Films that contain hafnium: calculated ionisation energy and band gap

Listed below are ionisation energy and band gap for 10 films that contain hafnium. None of the values is measured, since all come from HSE06 calculations in VASP. Before these calculations, all structures had been relaxed with PBEsol.

```
crystal           crystal structure                    film  ionisation energy (eV)  band gap (eV)
HfWO4(001)                     P2_1                  10.3 Å                    2.77           0.20
Hf3Se2O4(001)                     –  8 Å, Se at the surface                    6.30           1.77
ThHfAg2P2O2(100)                  –  8 Å, Hf at the surface                    4.27           0.81
HfPtGe(110)            half-Heusler                  10.8 Å                    4.45           0.33
Hf3S2O4(001)                      –   8 Å, S at the surface                    7.29           2.64
HfTiSeO3(001)                     –  7 Å, Se at the surface                    6.49           2.18
HfSnS3(010)                    Pnma                   3.7 Å                    6.75           2.91
HfNb2O6(001)               P4_2/mnm                   4.5 Å                    5.56           2.99
HfTiTeO3(001)                     –  7 Å, Te at the surface                    5.37           1.10
Hf2Ti2SO7(100)                    –   8 Å, S at the surface                    8.22           4.31
```

In most cases, a larger band gap goes with a higher ionisation energy. A counterexample is found in HfNb2O6(001) and Hf3S2O4(001). With 2.99 eV against 2.64 eV, HfNb2O6(001) has the larger band gap. With 5.56 eV against 7.29 eV, its ionisation energy is still lower than that of Hf3S2O4(001).